### Crystals that contain nickel and their net spin moment per atom and degree of spin polarisation near the Fermi level

Listed here are 8 crystals that contain nickel with their net spin moment per atom and degree of spin polarisation near the Fermi level. The values come from calculations with r2SCAN, run in VASP. The geometries used here come from an earlier relaxation with PBEsol. The mean atomic mass is not a calculated result. It follows from the chemical formula.

| crystal | structure | net moment per atom (μB) | degree of spin polarisation (%) | mean atomic mass (u) |
|---|---|---|---|---|
| Mn3Ni2PtSb3 | P3m1 | 1.36 | 55 | 93.62 |
| Al4CoNi2Ru | Pmmm | 0.05 | 16 | 48.16 |
| AlNi2Ru | Heusler | 0.54 | 44 | 61.36 |
| Fe2Ni5Pd | Pmmm | 1.27 | 52 | 63.95 |
| V6NiSi | Pm-3 | 0.35 | 33 | 49.05 |
| FeNi | I4_1/amd | 1.79 | 68 | 57.27 |
| Co2Ni | CdI2 type | 1.41 | 68 | 58.85 |
| CrFeNiCu | P4mm | 1.01 | 10 | 57.52 |

The net spin moment per atom and the degree of spin polarisation near the Fermi level mostly rise together in this table. Compared with V6NiSi, CrFeNiCu has a larger net spin moment per atom, 1.01 μB against 0.35 μB. Even so, its degree of spin polarisation near the Fermi level of 10 % is lower than that of V6NiSi, 33 %.